# Crystals that contain lead: density and volume per atom

Below are 13 crystals that contain lead. The columns give their density and volume per atom. These values come from PET-OMat-S calculations in UPET. The mean atomic mass does not come from the calculations. The formula fixes it. These results do not tell us whether every crystal here can be made. Some of them exist only on paper.

| crystal | structure | mean atomic mass (u) | density (g/cm³) | volume per atom (Å³) |
|---|---|---|---|---|
| RuPbO3 | Imma | 71.3 | 9.387 | 12.604 |
| Ti2SnPb3O9 | Cmmm | 65.3 | 8.306 | 13.062 |
| MgPb2TeO6 | Fm-3m | 66.2 | 8.349 | 13.172 |
| ScPb2SbO6 | P4/mmm | 67.7 | 8.147 | 13.802 |
| PbSb2As2O9 | I4/mmm | 53.2 | 5.683 | 15.540 |
| Ag5Pb2O6 | P-31m | 80.7 | 8.463 | 15.843 |
| Si2Ge3Pb2C | Fmm2 | 87.6 | 6.176 | 23.540 |
| VPbSe3 | P6_3/mmc | 99.0 | 6.912 | 23.785 |
| LaZn3Pb2 | P6/mmm | 124.9 | 8.325 | 24.914 |
| CdPb2SeS2 | P-3m1 | 111.7 | 7.199 | 25.753 |
| GePbSeS | Pmm2 | 97.7 | 6.066 | 26.747 |
| Pb5Se4S | I4/mmm | 138.4 | 7.803 | 29.452 |
| BaMg2PbSb | Pmm2 | 103.0 | 5.526 | 30.943 |

The volume per atom mostly grows with the mean atomic mass. A few crystals may break this pattern. Compare RuPbO3 with PbSb2As2O9. The mean atomic mass is higher for RuPbO3, at 71.3 u against 53.2 u. The volume per atom of RuPbO3, 12.604 Å³, is nevertheless smaller than that of PbSb2As2O9, 15.540 Å³. Of all crystals here, BaMg2PbSb has the largest volume per atom. Its value is 30.943 Å³. The smallest volume per atom is that of RuPbO3, at 12.604 Å³.